Crystals of three elements: computed formation energy and mean nearest-neighbour distance

The table lists the formation energy and mean nearest-neighbour distance of 17 crystals of three elements, which we calculate with PBEsol in VASP 6.6.1. The mean atomic mass does not come from the calculations. It follows from the formula.

```
crystal          structure  formation energy (eV/atom)  mean nearest-neighbour distance (Å)  mean atomic mass (u)
MgZrHf2               Pmm2                      0.0813                               3.0679                118.13
Au8Sb3As              P4mm                      0.0506                               2.7701                168.00
InCuAg                Imma                      0.0352                               2.7197                 95.41
Al5CuAg4             P-6m2                     −0.0860                               2.7034                 62.99
Cu2BiS3             P2_1/c                     −0.2281                               2.2561                 72.04
Ga3InAs4              P3m1                     −0.2476                               2.4760                 77.96
HgPtSn        half-Heusler                     −0.2651                               2.7751                171.46
NbPS4                  I-4                     −0.3488                               2.1616                 42.02
CaAlIn                Imma                     −0.3540                               3.0381                 60.63
Pb2TeS                  C2                     −0.4224                               3.0009                143.51
AlCu2Pt               P2/m                     −0.4228                               2.5802                 87.29
ZrTiSi4               P2/c                     −0.6403                               2.5615                 41.91
TiTaSi2             P2_1/m                     −0.6741                               2.4747                 71.25
ZrTaC2                P3m1                     −0.8333                               2.2579                 74.05
NaLiO2                P3m1                     −1.2195                               1.8935                 15.48
InWO3     cubic perovskite                     −1.6443                               2.1484                 69.33
HfV3O8                Pmmm                     −2.6648                               1.9293                 38.28
```

Crystals with a larger mean nearest-neighbour distance mostly have a higher formation energy as well. CaAlIn departs from this tendency. Its mean nearest-neighbour distance is larger than that of Al5CuAg4 (3.0381 Å against 2.7034 Å), but its formation energy is lower (−0.3540 eV/atom against −0.0860 eV/atom).